The maximum atomic spin moment and change in volume per atom of the 7 point defects in crystals that contain palladium in the following table are calculated values, obtained with PBE as implemented in Quantum ESPRESSO.

| crystal | crystal structure | defect | max. spin moment of an atom (μB) | change in volume (%) |
|---|---|---|---|---|
| KPd2O3 | R-3m | N-doped, cell of 24 atoms | 0.215 | 0.15 |
| Li2PdP2O7 | Imma | F-doped, cell of 24 atoms | 0.621 | 3.87 |
| CoNiPd2 | P4/mmm | 12.5% Cu | 2.101 | 0.17 |
| NiPdGe | P4/nmm | 25% Fe | 2.248 | -1.63 |
| Co5Pd | P-6m2 | 20% Fe | 2.778 | 1.75 |
| FeNiPdPt | Pmmm | 25% Ge | 3.246 | 1.82 |
| FePd3 | Cu3Au type | 25% Mn | 3.938 | 0.50 |

Of all the crystals in the table, F-doped Li2PdP2O7 shows the largest change in volume per atom (3.87 %) and NiPdGe with 25% Fe the smallest (-1.63 %). No evident connection between the maximum atomic spin moment and the change in volume per atom emerges from these data. The 3 crystals that contain nickel have a mean change in volume per atom of 0.12 %, while the remaining ones average 1.57 %.